# Values of band gaps across crystals that contain chlorine

Using GPAW at the HSE06@PBE level, we calculated the band gaps of 6 crystals that contain chlorine. The table summarizes the results. The crystal structures were relaxed beforehand with PBE. The column of mean atomic mass is derived from the formula alone.

```
crystal	structure	mean atomic mass (u)	band gap (eV)
BaCl2	Pnma	69.41	6.444
Na2HCl	R-3m	20.61	4.999
Sr2SCl2	Ibam	55.64	4.159
Cs3Ag2Cl5	P4/mmm	79.17	3.750
Cs2Pb2I3Cl3	Pmm2	116.73	2.416
Cs2Ge2I3Cl3	P-4m2	89.81	1.402
```

At the extremes of band gap lie BaCl2, with 6.444 eV, and Cs2Ge2I3Cl3, with 1.402 eV. Crystals with a larger band gap tend to have a lower mean atomic mass. BaCl2 departs from this trend: its band gap of 6.444 eV exceeds the 4.999 eV of Na2HCl, yet its mean atomic mass of 69.41 u is higher than the 20.61 u of Na2HCl.